We report here the defect formation energy, maximum gap near the Fermi level and outward shift of the neighbours of 11 point defects in crystals that contain sulfur, as calculated at the PBE level in GPAW 26.7.0.

| crystal | crystal structure | defect | defect formation energy (eV) | max. gap near the Fermi level (eV) | mean outward shift of neighbours (Å) |
|---|---|---|---|---|---|
| ZnHgS2 | P3m1 | Hg vacancy, cell of 35 atoms | 2.22 | 0.7 | -0.2 |
| Ga2CdS4 | I-4 | Cd vacancy, cell of 34 atoms | 3.95 | 1.9 | -0.2 |
| SiGeS4 | I-4 | Si-on-S antisite, cell of 30 atoms | 2.74 | 1.3 | -0.1 |
| Al4SiGeS10 | Pmn2_1 | S vacancy (site 4 of 8), cell of 31 atoms | 0.68 | 1.9 | -0.1 |
| BaPbSeS | R3m | Se vacancy, cell of 27 atoms | 2.93 | 1.1 | -0.1 |
| KInS2 | R-3m | In-on-K antisite, cell of 28 atoms | 1.73 | 1.5 | 0.0 |
| CdPb2SeS2 | P3m1 | Se-on-S antisite (next to 3 Cd and 3 Pb), cell of 24 atoms | 0.01 | 0.6 | 0.0 |
| Ge4SnTe4S | Cm | Ge vacancy (next to 3 Te), cell of 29 atoms | 0.41 | 0.6 | 0.1 |
| Sn2Pb3SeS4 | Cm | Pb vacancy (site 3 of 3), cell of 29 atoms | 1.54 | 0.4 | 0.2 |
| Zn2HgS3 | P6_3mc | Hg-on-S antisite (next to 4 Zn), cell of 36 atoms | 3.95 | 0.9 | 0.3 |
| HfTeS | – | S vacancy, sheet, cell of 35 atoms | 3.90 | 0.2 | 0.5 |

Broadly speaking, the maximum gap near the Fermi level and the outward shift of the neighbours move in opposite directions: where the former is larger, the latter is usually smaller. The In-on-K antisite in KInS2 and the Hg vacancy in ZnHgS2 depart from this pattern: with 1.5 eV against 0.7 eV, the In-on-K antisite in KInS2 has the larger maximum gap near the Fermi level, yet its outward shift of the neighbours of 0.0 Å is larger than the -0.2 Å found for the Hg vacancy in ZnHgS2. A further exception is the Hg-on-S antisite in Zn2HgS3: its maximum gap near the Fermi level of 0.9 eV is larger than that of the Se-on-S antisite in CdPb2SeS2 (0.6 eV), yet its outward shift of the neighbours, 0.3 Å, is larger than the 0.0 Å found for the Se-on-S antisite in CdPb2SeS2.

The energies given are for neutral defects, with the pure elements serving as the source and sink of atoms.